For 7 point defects in crystals that contain nitrogen, the distance to the site's neighbours and maximum atomic spin moment were calculated with PBE in VASP 6.6.1 and are given in the table.

<table>
<tr><th>crystal</th><th>crystal structure</th><th>defect</th><th>mean distance to neighbours (Å)</th><th>max. spin moment of an atom (μB)</th></tr>
<tr><td>BN</td><td>–</td><td>O-doped, sheet, cell of 32 atoms</td><td>1.50</td><td>0.070</td></tr>
<tr><td>Si3Ge3N8</td><td>C2</td><td>Ga-doped, cell of 28 atoms</td><td>1.91</td><td>0.074</td></tr>
<tr><td>ZnGeN2</td><td>R3m</td><td>14.3% Ag</td><td>2.19</td><td>0.162</td></tr>
<tr><td>Al5InN6</td><td>P31m</td><td>Zn-doped, cell of 36 atoms</td><td>2.06</td><td>0.179</td></tr>
<tr><td>InAlN2</td><td>Pmc2_1</td><td>Cd-doped, +0.8% biaxial strain in the (001) plane, cell of 32 atoms</td><td>2.27</td><td>0.182</td></tr>
<tr><td>Ge3N4</td><td>Fd-3m</td><td>12.5% C</td><td>2.01</td><td>0.252</td></tr>
<tr><td>Ti2VCN2</td><td>P-3m1</td><td>Bi-doped, cell of 24 atoms</td><td>2.30</td><td>1.238</td></tr>
</table>

Of all entries, Bi-doped Ti2VCN2 has the largest distance to the site's neighbours, at 2.30 Å, and O-doped BN the smallest, at 1.50 Å. As a rule, a larger distance to the site's neighbours goes with a larger maximum atomic spin moment, though not in every case. The tendency fails for ZnGeN2 with 14.3% Ag and Ge3N4 with 12.5% C. Although ZnGeN2 with 14.3% Ag has the larger distance to the site's neighbours (2.19 Å against 2.01 Å), its maximum atomic spin moment is smaller (0.162 μB against 0.252 μB).